## Table of mean nearest-neighbour distance and energy above the bulk for sheets that contain arsenic

We calculate the mean nearest-neighbour distance and energy above the bulk of 8 sheets that contain arsenic with MACE-MPA-0+D3(BJ), using MACE 0.3.16, and collect the results in the table below.

| crystal | form | mean nearest-neighbour distance (Å) | energy above the bulk (J/m²) |
|---|---|---|---|
| TiZnAs2S8 | 2 layers | 2.22 | 0.35 |
| ZrAsBr | 3 layers | 2.69 | 0.56 |
| As2Se3 | single layer | 2.53 | 0.36 |
| Bi3AsSe6 | single layer | 2.78 | 0.34 |
| VAsO5 | single layer | 1.72 | 0.21 |
| Cd2AsPSe6 | 4 layers | 2.38 | 0.35 |
| AsPO4 | 2 layers | 1.60 | 0.83 |
| Ge2AsP | single layer | 2.40 | 0.54 |

The mean nearest-neighbour distance goes up and down with no clear dependence on the energy above the bulk. Of all entries, Bi3AsSe6 shows the largest mean nearest-neighbour distance (2.78 Å) and AsPO4 the smallest (1.60 Å).